### Crystals of space group R3m: minimum direct gap, volume per atom and density

Calculations with PBEsol in VASP 6.6.1 gave the minimum direct gap, volume per atom and density of 8 crystals of space group R3m, which are listed here.

| crystal | minimum direct gap (eV) | volume per atom (Å³) | density (g/cm³) |
|---|---|---|---|
| CaSnO3 | 2.401 | 13.312 | 5.2 |
| Zn3Be2Se2S3 | 2.007 | 18.380 | 4.2 |
| BaSrNF | 1.511 | 20.587 | 5.2 |
| Hf4NiPt3Ge4 | 1.313 | 18.255 | 12.5 |
| Zn4PbS5 | 1.254 | 21.487 | 4.9 |
| LiAlSe2 | 0.753 | 22.786 | 3.5 |
| Sr2SeSO2 | 0.476 | 21.254 | 4.1 |
| K4HgCS | 0.367 | 30.176 | 3.2 |

- Where the minimum direct gap is larger, the volume per atom is usually smaller.
- Zn3Be2Se2S3 and Hf4NiPt3Ge4 run against this tendency: Zn3Be2Se2S3 has the larger minimum direct gap (2.007 eV against 1.313 eV), yet its volume per atom is larger (18.380 Å³ against 18.255 Å³).
- At 2.401 eV, the minimum direct gap of CaSnO3 is the largest in the set. That of K4HgCS, 0.367 eV, is the smallest.